Results for crystals that contain oxygen: band gaps

We calculated the band gaps of 7 crystals that contain oxygen with WC in GPAW 26.7.0 and give the results in the table. All structures used here come from an earlier relaxation with PBEsol. The column for mean atomic mass is taken from the formula alone.

```
crystal      structure  mean atomic mass (u)  band gap (eV)
Ga2O3             Cmcm                    37          1.391
MgZnCd4O6           Cm                    53          0.280
Al2O3             C2/m                    20          4.570
Li4TiO4           Cmcm                    16          4.689
ZnO        zinc blende                    41          0.586
Ti3NbO8           P2/m                    30          0.000
Ti3GeO8            R3m                    29          3.386
```

In most cases a crystal whose mean atomic mass is higher than another's has a band gap that is smaller. One case against the tendency: ZnO has a mean atomic mass of 41 u and Ti3NbO8 one of 30 u, but the band gap of ZnO (0.586 eV) is larger than that of Ti3NbO8 (0.000 eV). The band gap is largest for Li4TiO4 (4.689 eV) and smallest for Ti3NbO8 (0.000 eV).